**Point defects in crystals that contain rubidium: distance to the site's neighbours and maximum gap near the Fermi level**

The table lists distance to the site's neighbours and maximum gap near the Fermi level for 6 point defects in crystals that contain rubidium. All values were obtained from PBE calculations in SIESTA 5.4.2.

| crystal | crystal structure | defect | mean distance to neighbours (Å) | max. gap near the Fermi level (eV) |
|---|---|---|---|---|
| Rb2Ca2SbAs | P4mm | 12.5% Ba, +1.5% biaxial strain in the (001) plane | 4.0762 | 1.25 |
| RbNaH2 | P4/mmm | K-doped, cell of 32 atoms | 2.7154 | 2.10 |
| RbNaH2O2 | Pm | Ag-doped, cell of 36 atoms | 2.2334 | 2.44 |
| RbLi2H3 | P-3m1 | 25% Mg | 2.2321 | 1.97 |
| RbLuO2 | R-3m | 14.3% Hf | 2.1622 | 3.51 |
| RbKSn2O3 | R-3m | 25% Sb, +1% biaxial strain in the (0001) plane | 2.0660 | 0.87 |

We find the smallest distance to the site's neighbours for RbKSn2O3 with 25% Sb, 2.0660 Å, and the largest for Rb2Ca2SbAs with 12.5% Ba, 4.0762 Å. In this set, distance to the site's neighbours and maximum gap near the Fermi level appear unrelated. Among the 3 crystals that contain oxygen, the mean distance to the site's neighbours is 2.1539 Å. For all others it is 3.0079 Å.